Each row of the table is one of 7 films that contain indium. The columns hold mean nearest-neighbour distance, work function and band gap, and these were computed in VASP 6.6.1 with PBE.

| crystal | crystal structure | film | mean nearest-neighbour distance (Å) | work function (eV) | band gap (eV) |
|---|---|---|---|---|---|
| InSb(010) | Pmmn | 12.0 Å | 3.081 | 4.4 | 0.000 |
| In2Ni3Sb2(001) | – | 10 Å, Ni at the surface | 2.572 | 4.5 | 0.000 |
| ZnIn2(101) | I4/mcm | 10.9 Å | 2.875 | 4.0 | 0.000 |
| In4CoAu(11-20) | R-3m | 9.1 Å | 2.654 | 4.2 | 0.000 |
| In2SbP(11-20) | – | 8 Å, P at the surface | 2.754 | 4.1 | 0.000 |
| In2Ni2PdSb2(001) | – | 10 Å, Pd at the surface | 2.635 | 4.5 | 0.000 |
| MgAl2InCu2(110) | – | 9 Å, Mg at the surface | 2.541 | 3.8 | 0.000 |

Of all the crystals here, InSb(010) has the largest mean nearest-neighbour distance, with 3.081 Å. The smallest mean nearest-neighbour distance is found for MgAl2InCu2(110), with 2.541 Å. Knowing the work function of a crystal here tells us little about its mean nearest-neighbour distance. The two are not clearly related.